**Electron affinity and minimum direct gap of films that contain sulfur**

For 7 films that contain sulfur, the table gives the electron affinity and minimum direct gap that PBEsol+D3 calculations in SIESTA yield. The crystal structures come from an earlier relaxation with PBE.

```
crystal            crystal structure    film  electron affinity (eV)  minimum direct gap (eV)
MgZn4SeS4(11-20)                 R3m   3.9 Å                     2.8                     3.41
CsGaS2(001)                     C2/c  16.6 Å                     2.2                     2.76
MgZn3Se2S2(11-20)               P3m1   6.0 Å                     3.2                     2.69
ZnS(10-10)                    P6_3mc   6.7 Å                     3.7                     2.40
MgCd2SeS2(11-20)                P3m1   6.3 Å                     3.7                     2.17
Cd3Hg2SeS4(11-20)                R3m   8.5 Å                     4.3                     1.35
CuBiSCl2(100)                   Cmcm   8.0 Å                     4.5                     0.98
```

The minimum direct gap ranges from 0.98 eV for CuBiSCl2(100) to 3.41 eV for MgZn4SeS4(11-20). As a rule, the electron affinity is smaller where the minimum direct gap is larger. Compare MgZn4SeS4(11-20) with CsGaS2(001): the minimum direct gap is 3.41 eV for MgZn4SeS4(11-20) and 2.76 eV for CsGaS2(001), while the electron affinity is 2.8 eV and 2.2 eV. So the crystal with the larger minimum direct gap here has the larger electron affinity. If we average over the 3 crystals that contain zinc, we obtain a minimum direct gap of 2.83 eV. The remaining crystals give 1.81 eV.